## Computed values for crystals that contain bismuth: band gap, effective electron mass and effective hole mass

Below are the band gap, effective electron mass and effective hole mass of 9 crystals that contain bismuth. None of these numbers comes from experiment. They were all calculated in VASP 6.6.1 at the rSCAN level. The structures used here were not relaxed with the same method. They had been relaxed with r2SCAN first.

| crystal | band gap (eV) | electron mass (mₑ) | hole mass (mₑ) |
|---|---|---|---|
| LaBiO3 (P-3m1) | 2.784 | 0.9 | 1.866 |
| AlBiO3 (P-3m1) | 1.882 | 0.4 | 1.372 |
| ScBiO3 (P-3m1) | 2.155 | 0.6 | 1.024 |
| YBiO3 (P-3m1) | 2.512 | 0.6 | 0.980 |
| ScIn3Bi2N6 (C2) | 0.710 | 0.3 | 0.316 |
| Ca8BiSb3O2 (Amm2) | 1.201 | 0.2 | 0.275 |
| Ca8Bi3SbO2 (Amm2) | 1.149 | 0.2 | 0.232 |
| Ca4Bi2O (I4/mmm) | 1.111 | 0.2 | 0.218 |
| Tl3BiCl6 (Fm-3m) | 1.820 | 0.7 | 0.193 |

The effective electron mass and the band gap tend to rise together in this table. A crystal with a larger effective electron mass will most often have a larger band gap. A few may break the pattern. Not every pair follows the trend. For ScIn3Bi2N6 the effective electron mass is 0.3 mₑ and the band gap is 0.710 eV. For Ca8BiSb3O2 they are 0.2 mₑ and 1.201 eV. So ScIn3Bi2N6 has the larger effective electron mass, but its band gap is smaller. The mean band gap is 1.154 eV for the 3 crystals that contain calcium. It is 1.977 eV for the others in the table. Which crystal has the largest band gap? It is LaBiO3, at 2.784 eV. The smallest belongs to ScIn3Bi2N6, at 0.710 eV.